We begin with a table of 8 crystals that contain silicon, giving the minimum direct gap and isotopically pure lattice thermal conductivity at 300 K of each as calculated with r2SCAN in the unnamed program.

\begin{tabular}{lrr}
\hline
crystal & minimum direct gap (eV) & lattice thermal conductivity at 300 K, single isotopes (W/(m K)) \\
\hline
Ag2SiTe3 (Cmc2\_1) & 0.906 & 0.81 \\
Lu2Si2O7 (C2/m) & 5.312 & 9.98 \\
SiO2 (P3\_221) & 6.885 & 7.07 \\
Ge2SiN4 (R3m) & 2.507 & 46.17 \\
SiGe5N8 (R-3m) & 2.714 & 53.64 \\
Y2Si2O7 (C2/m) & 5.455 & 9.11 \\
Si3GeO8 (Cmmm) & 4.910 & 49.71 \\
Zn2SiGeSb4 (I-4) & 0.502 & 17.64 \\
\hline
\end{tabular}

The isotopically pure lattice thermal conductivity at 300 K is highest for SiGe5N8 (53.64 W/(m K)) and lowest for Ag2SiTe3 (0.81 W/(m K)). Knowing the isotopically pure lattice thermal conductivity at 300 K of a crystal in this table tells us little about its minimum direct gap. The 4 crystals that contain germanium have a mean isotopically pure lattice thermal conductivity at 300 K of 41.79 W/(m K), while the others average 6.74 W/(m K).